The following table contains calculated minimum direct gaps for 8 crystals that contain nickel. The calculations used LDA as implemented in Elk. The structures used here had been relaxed previously with a separate method, PBEsol. The mean atomic mass is not a result of the calculations. It follows from the chemical formula.

| crystal | minimum direct gap (eV) | mean atomic mass (u) |
|---|---|---|
| ScNiBi | 1.034 | 104 |
| HfNiSi | 1.059 | 88 |
| TiNiSn | 1.182 | 75 |
| TiNiSi | 1.250 | 45 |
| YNiSb | 1.265 | 90 |
| ScNiSb | 1.302 | 75 |
| TiNiGe | 1.348 | 60 |
| ScNiP | 1.389 | 45 |

ScNiP has the largest minimum direct gap in the table, 1.389 eV. The smallest value, 1.034 eV, belongs to ScNiBi. The minimum direct gap tends to fall as the mean atomic mass rises across the table. Although YNiSb has a higher mean atomic mass than TiNiSn (90 u and 75 u), its minimum direct gap of 1.265 eV is larger than the 1.182 eV of TiNiSn. ScNiSb and TiNiSi also run counter to the tendency. Although ScNiSb has the higher mean atomic mass, at 75 u compared with 45 u, its minimum direct gap of 1.302 eV is larger than the 1.250 eV of TiNiSi. Moving one element down its group gives the series TiNiSi 1.250 eV, TiNiGe 1.348 eV, TiNiSn 1.182 eV, along which the minimum direct gap shows no consistent direction.